### Values of net spin moment per atom and density of states near the Fermi level in a set of films with (001) faces

All entries in the table come from PBEsol calculations in GPAW 26.7.0 and give the net spin moment per atom and density of states near the Fermi level of 7 films with (001) faces. The structures had been relaxed with PBE before these calculations.

| crystal | crystal structure | film | net moment per atom (μB) | DOS within 0.2 eV of the Fermi level (states/eV per atom) |
|---|---|---|---|---|
| Co(001) | Fd-3m | 4.3 Å | 1.8 | 1.363 |
| Fe(001) | bcc | 9.9 Å | 2.5 | 1.152 |
| Co2Pd3(001) | – | 10 Å, Co at the surface | 1.0 | 1.305 |
| Ni2WMo(001) | – | 11 Å, W at the surface | 0.0 | 1.546 |
| FeB(001) | Pnma | 4.0 Å | 1.0 | 0.411 |
| Sr2CrO4(001) | I4/mmm | 12.7 Å | 0.3 | 0.419 |
| Ti4PtSi3(001) | – | 10 Å, Pt at the surface | 0.0 | 0.985 |

The density of states near the Fermi level is highest for Ni2WMo(001), at 1.546 states/eV per atom, and lowest for FeB(001), at 0.411 states/eV per atom. The table shows no clear relation between density of states near the Fermi level and net spin moment per atom.